The table lists the c-axis product of resistivity and mean free path, volume per atom and basal-plane phonon-limited resistivity at 300 K of 15 crystals that contain ruthenium. All values were calculated with PBEsol in the unnamed plane-wave code.

| crystal | structure | c-axis product of resistivity and mean free path (×10⁻¹⁶ Ω m²) | volume per atom (Å³) | basal-plane phonon-limited resistivity at 300 K (μΩ cm) |
|---|---|---|---|---|
| Al3CoNiRu | P3m1 | 14.34 | 12.08 | 9 |
| Al2CuRu | P4/mmm | 12.01 | 13.05 | 9 |
| Al3NiPtRu | P4mm | 32.22 | 13.07 | 10 |
| AlGaRu2 | P4/mmm | 6.00 | 13.26 | 8 |
| IrRu5 | P-6m2 | 4.96 | 13.44 | 7 |
| AlRu5 | P-62m | 8.42 | 13.44 | 54 |
| PtRhRu2 | P4mm | 6.67 | 13.78 | 9 |
| CuRuW2 | I4/mmm | 13.18 | 14.05 | 37 |
| HfNiRuSi2 | I-4m2 | 8.70 | 14.12 | 26 |
| AgRhRu2 | P3m1 | 10.90 | 14.19 | 13 |
| HfPtRuSi2 | I-4m2 | 9.45 | 15.22 | 29 |
| Ta3GaRu2 | P4/mmm | 24.95 | 15.86 | 42 |
| LaRu2Si2 | I4/mmm | 9.08 | 17.37 | 25 |
| LaRuC | P4/nmm | 11.83 | 18.81 | 72 |
| LaGaRu | P4/nmm | 25.98 | 22.08 | 52 |

As a rule here, the basal-plane phonon-limited resistivity at 300 K is higher in crystals whose volume per atom is larger. LaRu2Si2 and AlRu5 go against this. Although LaRu2Si2 has the larger volume per atom of the two (17.37 Å³ and 13.44 Å³), its basal-plane phonon-limited resistivity at 300 K of 25 μΩ cm is lower than the 54 μΩ cm of AlRu5. With 13.26 Å³ and 13.44 Å³, AlGaRu2 and AlRu5 have almost equal volumes per atom. Their basal-plane phonon-limited resistivities at 300 K, 8 μΩ cm and 54 μΩ cm, are clearly apart.